Calculated with MS2 in VASP 6.6.1, the volumes per atom of 12 crystals of three elements are collected in the table below. Unlike the other columns, the mean atomic mass comes directly from the formula.

<table>
<tr><th>crystal</th><th>structure</th><th>mean atomic mass (u)</th><th>volume per atom (Å³)</th></tr>
<tr><td>In2SbAs</td><td>Cm</td><td>107</td><td>31.4</td></tr>
<tr><td>CdPbS2</td><td>P-4m2</td><td>96</td><td>30.2</td></tr>
<tr><td>CuBiBr4</td><td>R-3m</td><td>99</td><td>28.3</td></tr>
<tr><td>SiGe2Pb</td><td>R3m</td><td>95</td><td>26.0</td></tr>
<tr><td>CdHgS2</td><td>P-4m2</td><td>94</td><td>25.7</td></tr>
<tr><td>Ca3GeN</td><td>Pm-3m</td><td>41</td><td>21.8</td></tr>
<tr><td>In3PN2</td><td>Cm</td><td>67</td><td>18.6</td></tr>
<tr><td>YRh3C</td><td>Pm-3m</td><td>82</td><td>14.2</td></tr>
<tr><td>AlIn3N4</td><td>Pc</td><td>53</td><td>14.1</td></tr>
<tr><td>YScO3</td><td>P3m1</td><td>36</td><td>12.3</td></tr>
<tr><td>TaVO5</td><td>P2/m</td><td>45</td><td>11.2</td></tr>
<tr><td>HfTi5N6</td><td>P2/m</td><td>42</td><td>9.8</td></tr>
</table>

With 31.4 Å³, In2SbAs has the largest volume per atom listed, while HfTi5N6 has the smallest at 9.8 Å³. Crystals with a larger volume per atom mostly have a higher mean atomic mass as well. Against the tendency, Ca3GeN has a larger volume per atom than AlIn3N4 (21.8 Å³ against 14.1 Å³) and still a mean atomic mass that is lower, 41 u against 53 u. YRh3C and AlIn3N4 have nearly the same volume per atom (14.2 Å³ and 14.1 Å³) but clearly different mean atomic mass, 82 u against 53 u.